The table lists band gaps for 10 crystals of three elements, calculated with LDA in SIESTA. Relaxation of the structures was done earlier, with HSE06+D3. Mean atomic mass is not a calculated result. It follows from the formula.

| crystal | structure | band gap (eV) | mean atomic mass (u) |
|---|---|---|---|
| H4C8N | P-1 | 1.50 | 9 |
| H6C8S | P2_1 | 2.66 | 9 |
| H3C4S | P2_1/c | 2.62 | 10 |
| MoH3F3 | R3m | 2.17 | 22 |
| HfW2O8 | P-3m1 | 3.55 | 61 |
| ZrHf4S10 | C2/m | 0.93 | 75 |
| SbAs3Se6 | Pmc2_1 | 0.41 | 82 |
| Sb3As5Se12 | Pm | 0.42 | 84 |
| WMoSe4 | Amm2 | 0.98 | 99 |
| Bi2TeSe2 | R-3m | 0.75 | 141 |

Band gap is largest for HfW2O8 (3.55 eV) and smallest for SbAs3Se6 (0.41 eV). Crystals with a higher mean atomic mass mostly have a smaller band gap, with some exceptions. HfW2O8 and H4C8N go against this: HfW2O8 has the higher mean atomic mass (61 u against 9 u) but the larger band gap (3.55 eV against 1.50 eV). The same holds for WMoSe4 and SbAs3Se6, with 99 u and 82 u for mean atomic mass, and 0.98 eV and 0.41 eV for band gap. So WMoSe4 combines the higher mean atomic mass with the larger band gap. For the 4 crystals that contain selenium, mean band gap is 0.64 eV. For all others it is 2.24 eV. With LDA, calculated band gaps usually fall below measured values.